## Calculated density, band gap and volume per atom for crystals of space group Pc that contain phosphorus

For 9 crystals of space group Pc that contain phosphorus, the table reports the density, band gap and volume per atom. These are calculated values: VASP was used with PBEsol throughout.

| crystal | density (g/cm³) | band gap (eV) | volume per atom (Å³) |
|---|---|---|---|
| TaNbAsP | 9.67 | 0.0 | 16.30 |
| Nb2AsP | 7.41 | 0.0 | 16.34 |
| Nb4SbAsP2 | 7.59 | 0.0 | 17.23 |
| HgPdP4 | 6.63 | 0.3 | 17.98 |
| Ga4As3P | 5.05 | 0.7 | 21.99 |
| Al4As3P | 3.39 | 1.3 | 22.28 |
| Ga4SbAs2P | 5.18 | 0.2 | 23.31 |
| MgZnPI | 3.75 | 0.8 | 27.39 |
| In4As3P | 5.39 | 0.0 | 27.52 |

As a general tendency, the density is lower where the band gap is larger. Not every pair follows the trend. HgPdP4, whose band gap is larger than that of Ga4SbAs2P (0.3 eV versus 0.2 eV), has a density of 6.63 g/cm³, which is higher than the 5.18 g/cm³ found for Ga4SbAs2P. Measured band gaps are usually larger than those calculated with PBEsol.